Minimum direct gap and electron affinity of films that contain fluorine from calculation

Below are 6 films that contain fluorine. For each one, VASP 6.6.1 calculations at the rSCAN level give the minimum direct gap and electron affinity shown. You start from structures that were already relaxed with PBEsol.

\begin{tabular}{lrrrr}
\hline
crystal & crystal structure & film & minimum direct gap (eV) & electron affinity (eV) \\
\hline
CaHgF4(010) & Cmmm & 11.1 Å & 2.356 & 5.126 \\
Li2PtF6(001) & P4\_2/mnm & 18.3 Å & 2.849 & 4.681 \\
Sc3C2F(11-20) & P-3m1 & 8.3 Å & 0.611 & 2.883 \\
SnF2(001) & P4\_12\_12 & 12.4 Å & 4.357 & 2.218 \\
YF3(10-10) & P-3m1 & 17.0 Å & 8.024 & 1.526 \\
LiF(001) & rock salt & 22.0 Å & 7.843 & 0.445 \\
\hline
\end{tabular}

Of all entries, YF3(10-10) shows the largest minimum direct gap (8.024 eV) and Sc3C2F(11-20) the smallest (0.611 eV). As the electron affinity rises, the minimum direct gap tends to fall. The tendency breaks for CaHgF4(010) and Sc3C2F(11-20). With 5.126 eV against 2.883 eV, the electron affinity of CaHgF4(010) is larger, yet its minimum direct gap (2.356 eV) is larger than that of Sc3C2F(11-20) (0.611 eV).